For each of 12 point defects in crystals that contain bismuth, the maximum atomic spin moment and maximum gap near the Fermi level were calculated using r2SCAN as implemented in VASP 6.6.1, and the results are collected in the following table. The crystal structures had previously been relaxed with PBE.

```json
[
  {"crystal": "ScFeBi2O6", "crystal structure": "R3", "defect": "Bi vacancy (site 2 of 2), cell of 29 atoms", "max. spin moment of an atom (μB)": 4.05, "max. gap near the Fermi level (eV)": 0.933},
  {"crystal": "AlFe2BiO6", "crystal structure": "R3", "defect": "Sn-doped, cell of 40 atoms", "max. spin moment of an atom (μB)": 3.98, "max. gap near the Fermi level (eV)": 1.350},
  {"crystal": "Cs2AgBiCl6", "crystal structure": "Fm-3m", "defect": "Ti-doped, cell of 40 atoms", "max. spin moment of an atom (μB)": 0.93, "max. gap near the Fermi level (eV)": 1.587},
  {"crystal": "Bi2Sb2Te3S3", "crystal structure": "–", "defect": "Ti-doped, sheet, cell of 20 atoms", "max. spin moment of an atom (μB)": 0.80, "max. gap near the Fermi level (eV)": 0.788},
  {"crystal": "K2BiSbO6", "crystal structure": "R3", "defect": "Ru-doped, cell of 40 atoms", "max. spin moment of an atom (μB)": 0.77, "max. gap near the Fermi level (eV)": 0.727},
  {"crystal": "YBi2ClO4", "crystal structure": "P4/mmm", "defect": "Ti-doped, cell of 32 atoms", "max. spin moment of an atom (μB)": 0.74, "max. gap near the Fermi level (eV)": 1.661},
  {"crystal": "LuBi2ClO4", "crystal structure": "P4/mmm", "defect": "Bi interstitial, cell of 33 atoms", "max. spin moment of an atom (μB)": 0.47, "max. gap near the Fermi level (eV)": 0.343},
  {"crystal": "Li2NbBiO6", "crystal structure": "R-3", "defect": "16.7% P", "max. spin moment of an atom (μB)": 0.35, "max. gap near the Fermi level (eV)": 1.091},
  {"crystal": "NaBiS2", "crystal structure": "R-3m", "defect": "S-on-Bi antisite, cell of 28 atoms", "max. spin moment of an atom (μB)": 0.30, "max. gap near the Fermi level (eV)": 0.892},
  {"crystal": "CdBiS2Br", "crystal structure": "C2/m", "defect": "Sb-doped, cell of 30 atoms", "max. spin moment of an atom (μB)": 0.25, "max. gap near the Fermi level (eV)": 1.028},
  {"crystal": "BiSbTe2Se", "crystal structure": "–", "defect": "Bi-on-Se antisite, sheet, cell of 20 atoms", "max. spin moment of an atom (μB)": 0.25, "max. gap near the Fermi level (eV)": 0.440},
  {"crystal": "BiSbO4", "crystal structure": "C2/c", "defect": "16.7% Pb", "max. spin moment of an atom (μB)": 0.25, "max. gap near the Fermi level (eV)": 2.250}
]
```

The maximum gap near the Fermi level ranges from 0.343 eV for the Bi interstitial in LuBi2ClO4 to 2.250 eV for BiSbO4 with 16.7% Pb. We find no consistent trend linking the maximum atomic spin moment to the maximum gap near the Fermi level among the entries listed.